## Computed density and volume per atom of crystals of three elements

Using MACE at the MACE-MPA-0 level, we obtain the density and volume per atom of 17 crystals of three elements, listed in the table. Unlike the other columns, the mean atomic mass results from the formula alone.

| crystal | structure | density (g/cm³) | volume per atom (Å³) | mean atomic mass (u) |
|---|---|---|---|---|
| ZnCd2Te3 | P6_3mc | 5.4 | 34.4 | 112.2 |
| CdAgSb | half-Heusler | 7.6 | 24.8 | 114.0 |
| MgZn5Se6 | R3 | 4.7 | 24.3 | 68.8 |
| Zr2GeO6 | C222 | 2.8 | 23.1 | 39.0 |
| ScTiPt2 | Amm2 | 11.6 | 17.2 | 120.7 |
| Ti3V2Ge3 | P6_3/mcm | 6.3 | 15.2 | 57.9 |
| Ni2Pd4Ge3 | Amm2 | 9.8 | 14.3 | 84.6 |
| MnCoRh6 | P-6m2 | 11.1 | 13.7 | 91.4 |
| Mg3CdO4 | P3m1 | 3.9 | 13.3 | 31.2 |
| Co4NiSi10 | I4/m | 4.9 | 13.0 | 38.4 |
| NdRuO3 | cubic perovskite | 7.8 | 12.5 | 58.7 |
| Zr3GeO8 | C2/m | 5.3 | 12.4 | 39.5 |
| Co5IrW2 | Amm2 | 14.5 | 12.2 | 106.8 |
| ZrHf4N5 | Immm | 12.3 | 11.8 | 87.5 |
| FeSbO4 | Cmmm | 5.8 | 11.6 | 40.3 |
| Nb2CO | R-3m | 7.7 | 11.6 | 53.5 |
| Mg4As2O9 | P-3c1 | 4.2 | 10.2 | 26.1 |

Sorting by mean atomic mass, we find that the density mostly rises along with it. A case that does not fit is the comparison of ZnCd2Te3 (mean atomic mass 112.2 u, density 5.4 g/cm³) with NdRuO3 (mean atomic mass 58.7 u, density 7.8 g/cm³), where the higher mean atomic mass is accompanied by a lower density. The lower density of ZnCd2Te3 compared with NdRuO3 comes from the room its atoms take up. Its volume per atom is 34.4 Å³, that of NdRuO3 is 12.5 Å³, and this difference more than offsets the heavier atoms of ZnCd2Te3. The mean density is 4.3 g/cm³ among the 3 crystals that contain magnesium and 8.1 g/cm³ among the others.